The table below lists formation energy, volume per atom and density for 10 crystals that contain zirconium, all calculated with MACE-MPA-0 in MACE 0.3.16.

```
crystal             formation energy (eV/atom)  volume per atom (Å³)  density (g/cm³)
Zr2HfGeO8 (I-42m)                        -3.15                  11.3            6.900
ZrHf3N4 (P4/mmm)                         -1.80                  11.8           12.010
LiZr2SbO6 (P4/mmm)                       -2.42                  14.3            4.722
ZrHfPb2O6 (Pmm2)                         -2.65                  14.9            8.705
BaZr2PbO6 (Amm2)                         -2.98                  15.3            6.744
Ba3Zr2PbO9 (P-3m1)                       -2.87                  15.7            6.649
Zr4Ti3TaSi8 (Pm)                         -0.80                  16.3            5.818
Zr2HfSnS8 (I-4)                          -1.08                  21.0            4.854
Zr5Sn3 (P6_3/mcm)                        -0.57                  23.1            7.297
ZrHfS4 (I-4m2)                           -1.43                  23.7            4.642
```

Roughly speaking, formation energy follows volume per atom: a larger volume per atom mostly goes with a higher formation energy. BaZr2PbO6 and ZrHf3N4 don't fit this. The volume per atom of BaZr2PbO6 is larger (15.3 Å³ vs. 11.8 Å³), but its formation energy of -2.98 eV/atom is lower than the -1.80 eV/atom of ZrHf3N4.

Same story for Ba3Zr2PbO9 versus LiZr2SbO6. The volume per atom of Ba3Zr2PbO9 is larger, 15.7 Å³ compared with 14.3 Å³, but its formation energy is lower, at -2.87 eV/atom against -2.42 eV/atom for LiZr2SbO6. Mean volume per atom: 14.3 Å³ for the 5 crystals that contain oxygen, 19.2 Å³ for all others. Of all crystals in the table, ZrHfS4 has the largest volume per atom (23.7 Å³) and Zr2HfGeO8 the smallest volume per atom (11.3 Å³).